Calculated substitution energy and maximum gap near the Fermi level for point defects in crystals that contain oxygen

Below are substitution energy and maximum gap near the Fermi level for 15 point defects in crystals that contain oxygen. Every value comes from PBEsol calculations done in Quantum ESPRESSO 7.5.

```
crystal     crystal structure                                                              defect  substitution energy (eV)  max. gap near the Fermi level (eV)
AlGaO3                    R3c                                          In-doped, cell of 40 atoms                      1.23                               3.624
MgZnO2                   P3m1  Ag-doped, +3% biaxial strain in the (0001) plane, cell of 36 atoms                      3.75                               0.849
MgO                 rock salt                                           N-doped, cell of 32 atoms                      6.03                               3.954
ScTaSiGeO8              I-4m2                                          Nb-doped, cell of 48 atoms                      0.72                               3.323
La2O3                   P-3m1   N-doped, −1% biaxial strain in the (0001) plane, cell of 30 atoms                      5.32                               2.682
ZrHf3O8                  Pmm2                                          Si-doped, cell of 24 atoms                      2.98                               4.043
Mg2TiGeO6                  R3                                          Hf-doped, cell of 40 atoms                     −0.82                               3.362
SiGeO4                   Cmmm                                           F-doped, cell of 24 atoms                      2.24                               2.163
MgZn2O3                    Cm                                          Li-doped, cell of 36 atoms                      0.78                               1.813
VZn2AsO7                   Cm                                          Br-doped, cell of 33 atoms                      2.96                               1.935
Mg3Zn5O8                 P3m1                                          Ga-doped, cell of 48 atoms                     −0.08                               0.901
MgSnO3                    R-3                                          Ga-doped, cell of 40 atoms                      3.23                               2.341
Li2TaNbO6                  R3                                          Ni-doped, cell of 40 atoms                      4.21                               1.032
BaTiO3                   Pmm2  N-doped, +0.8% biaxial strain in the (100) plane, cell of 40 atoms                      5.11                               0.969
ZrTiPb2O6                P4mm                                          Nb-doped, cell of 40 atoms                      2.08                               2.132
```

Across these crystals, substitution energy and maximum gap near the Fermi level do not follow each other in any evident way. The largest maximum gap near the Fermi level in the table belongs to Si-doped ZrHf3O8 (4.043 eV), the smallest maximum gap near the Fermi level to Ag-doped MgZnO2 (0.849 eV). Mean maximum gap near the Fermi level: 1.375 eV for the 4 crystals that contain zinc, 2.693 eV for all others. Although Si-doped ZrHf3O8 and Br-doped VZn2AsO7 hardly differ in substitution energy (2.98 eV versus 2.96 eV), their maximum gap near the Fermi level values, 4.043 eV and 1.935 eV, are clearly different.

The defects are neutral, and their energies are for atoms exchanged with the pure elements.